**Density, minimum direct gap and lattice parameter a across crystals of space group P3m1**

We calculate the density, minimum direct gap and lattice parameter a of 8 crystals of space group P3m1 with revPBE+D3(BJ), using Quantum ESPRESSO, and collect the results in the table below.

```
crystal	density (g/cm³)	minimum direct gap (eV)	a (Å)
Mg2SeS	2.8	3.2	4.079
GaInP2	4.6	0.8	3.966
GaAlN2	4.8	3.0	3.138
Cd2SeS	5.2	0.9	4.220
Ga3AsN4	5.7	0.7	3.213
CdPbI4	6.1	2.3	4.343
Ga3InN4	6.3	0.8	3.270
GaInN2	6.6	0.4	3.357
```

A higher density largely goes together with a smaller minimum direct gap, though not for every pair of crystals. CdPbI4 departs from this trend: its density is higher than that of GaInP2 (6.1 g/cm³ against 4.6 g/cm³), yet its minimum direct gap is larger (2.3 eV against 0.8 eV).